### Outward shift of the neighbours and defect formation energy for point defects in crystals that contain tungsten

Each row is one of 19 point defects in crystals that contain tungsten. The columns hold outward shift of the neighbours and defect formation energy. The values come from PBE+D3(BJ) calculations run in the unnamed code.

```
crystal	crystal structure	defect	mean outward shift of neighbours (Å)	defect formation energy (eV)
NbW3S8	Pmm2	W vacancy (site 2 of 3), cell of 23 atoms	0.0	6.42
NbWTe2Se2	P3m1	W-on-Nb antisite, cell of 24 atoms	0.0	0.92
WS2	P6_3/mmc	W vacancy, +2.4% biaxial strain in the (0001) plane, cell of 23 atoms	0.0	6.30
WMoSe2S2	P-6m2	S-on-W antisite, cell of 24 atoms	0.0	4.69
WSeS	Pm	Se vacancy (site 2 of 4), cell of 23 atoms	-0.1	3.14
WMoS4	Pm	W-on-Mo antisite, cell of 36 atoms	0.0	0.18
WMoSe4	P-6m2	Se vacancy (next to 3 W), cell of 23 atoms	-0.1	3.21
Nb2W2Se3S5	P3m1	Nb-on-W antisite (next to 3 S and 3 Se), cell of 48 atoms	0.0	-0.80
W3MoTe4S4	Pm	W vacancy (next to 2 Mo, 1 S and 5 Te), cell of 23 atoms	0.0	1.98
WMoO4	P-6m2	Mo vacancy, cell of 23 atoms	0.1	6.03
WMo3SeS7	P3m1	Mo-on-W antisite, cell of 48 atoms	0.0	-0.19
W4Se5S3	Cm	S vacancy (site 3 of 3), cell of 23 atoms	-0.1	3.73
VW3S8	Pmm2	S vacancy (site 4 of 4), cell of 23 atoms	0.0	3.51
W2Mo2Se7S	Cm	Mo vacancy (site 1 of 2), cell of 23 atoms	0.0	5.07
WMo3S8	Pmm2	Mo vacancy (site 3 of 3), cell of 23 atoms	0.0	6.92
VWMo2S8	Cm	W-on-Mo antisite (site 1 of 2), cell of 24 atoms	0.0	0.14
WMo3Te7S	Pm	Te vacancy (site 4 of 7), cell of 47 atoms	-0.1	2.85
WMo3Se6S2	Cm	Mo vacancy (site 1 of 3), cell of 23 atoms	0.0	5.42
WMo3Se3S5	Pm	Se vacancy (next to 2 Mo and 1 W), cell of 23 atoms	0.0	2.90
```

The defect formation energy ranges from −0.80 eV for the Nb-on-W antisite in Nb2W2Se3S5 to 6.92 eV for the Mo vacancy in WMo3S8. Knowing the outward shift of the neighbours of a crystal here says little about its defect formation energy.